# Calculated longitudinal speed of sound and transverse speed of sound of crystals that contain germanium

The table lists longitudinal speed of sound and transverse speed of sound for 10 crystals that contain germanium, calculated with rigid-ion Morse in LAMMPS.

| crystal | longitudinal speed of sound (km/s) | transverse speed of sound (km/s) |
|---|---|---|
| Ba4SiGe3O12 (P1) | 3.523 | 1.945 |
| Sr4GeSnO8 (C2/m) | 5.957 | 3.246 |
| MgGe2O5 (P-1) | 5.992 | 3.565 |
| Mg4SiGe2SnO12 (P1) | 6.763 | 3.539 |
| Li2Al2SiGe3O12 (P1) | 6.769 | 3.604 |
| Sr2SiGeO6 (Fm-3m) | 7.625 | 4.040 |
| GeSnO4 (P2_1/c) | 7.637 | 4.091 |
| Sr2SiGeO6 (P4/mmm) | 7.705 | 4.151 |
| SiGe2SnO8 (C2/c) | 8.800 | 4.902 |
| Ti3GeO8 (C2/m) | 9.528 | 5.448 |

Transverse speed of sound ranges from 1.945 km/s for Ba4SiGe3O12 to 5.448 km/s for Ti3GeO8. By and large, the crystals with the higher transverse speed of sound are also those with the higher longitudinal speed of sound. MgGe2O5 and Mg4SiGe2SnO12 break the pattern. The transverse speed of sound of MgGe2O5 is higher (3.565 km/s against 3.539 km/s), but its longitudinal speed of sound is lower (5.992 km/s against 6.763 km/s). Some of these crystals exist only on paper, and calculations like these do not show which can be made.